# Films with (001) faces, calculated ionisation energy and surface energy

This table covers 9 films with (001) faces. Listed are ionisation energy and surface energy, calculated at the r2SCAN level with VASP 6.6.1.

```
crystal          crystal structure    film  ionisation energy (eV)  surface energy (J/m²)
Sc2AlN3(001)                I4/mmm   6.5 Å                     3.0                  1.089
MoPbO4(001)                 I4_1/a   6.0 Å                     7.4                  0.291
BaTeO3(001)                 P2_1/m  20.3 Å                     5.3                  0.207
YAsO4(001)                  I4_1/a   5.6 Å                     7.7                  0.907
Al2Ga2GeO8(001)               C2/m   7.6 Å                     7.0                  1.439
YSc4N5(001)                   I4/m   6.8 Å                     3.5                  1.251
BaO2(001)                   I4/mmm  13.5 Å                     4.6                  0.341
NaSbO2(001)                   C2/c   8.7 Å                     4.8                  0.460
TaAlO4(001)                   P2/c   7.3 Å                     6.9                  1.786
```

No clear link between surface energy and ionisation energy appears in these data. At the top of the surface energy range is TaAlO4(001) with 1.786 J/m². At the bottom is BaTeO3(001) with 0.207 J/m². Mean surface energy is 1.438 J/m² for the 3 crystals that contain aluminium and 0.576 J/m² for the rest.